For 12 point defects in crystals that contain oxygen, we calculated maximum atomic spin moment, maximum gap near the Fermi level and distance to the site's neighbours with PBE as implemented in VASP, and the results are collected below.

\begin{tabular}{lrrrrr}
\hline
crystal & crystal structure & defect & max. spin moment of an atom (μB) & max. gap near the Fermi level (eV) & mean distance to neighbours (Å) \\
\hline
Mg2C2S3O3 & C2 & N-doped, cell of 30 atoms & 0.36 & 2.12 & 1.28 \\
ZnSnO3 & C2/m & Al-doped, cell of 30 atoms & 0.28 & 0.94 & 1.99 \\
Ta3NbN4O4 & Cm & 25\% C & 0.28 & 1.21 & 2.01 \\
HfGeO4 & I4\_1/a & Sb-doped, cell of 24 atoms & 0.25 & 1.98 & 2.02 \\
MgZnO2 & P3m1 & 5.56\% N, +0.8\% biaxial strain in the (0001) plane & 0.41 & 1.06 & 2.03 \\
HfSiO4 & P6\_3mc & 25\% In & 0.24 & 3.49 & 2.05 \\
ZrTiO4 & P2\_1 & Nb-doped, cell of 24 atoms & 0.30 & 2.52 & 2.07 \\
Mg5ZnO6 & P2/m & 8.33\% N & 0.39 & 2.68 & 2.14 \\
HfSn3O8 & P2/m & 12.5\% N & 0.59 & 0.66 & 2.14 \\
HfO2 & P4\_2/nmc & In-doped, cell of 24 atoms & 0.06 & 3.91 & 2.14 \\
CaMg2S3O12 & P6\_3/m & Li-doped, cell of 36 atoms & 0.06 & 5.70 & 2.17 \\
YAlO3 & R-3c & 25\% Ba & 0.20 & 4.65 & 2.57 \\
\hline
\end{tabular}

For most of these crystals, a larger maximum atomic spin moment goes along with a smaller maximum gap near the Fermi level. The tendency does not hold for Mg5ZnO6 with 8.33% N compared with Al-doped ZnSnO3. Although the maximum atomic spin moment of Mg5ZnO6 with 8.33% N is larger, at 0.39 μB against 0.28 μB, its maximum gap near the Fermi level of 2.68 eV is larger than the 0.94 eV of Al-doped ZnSnO3.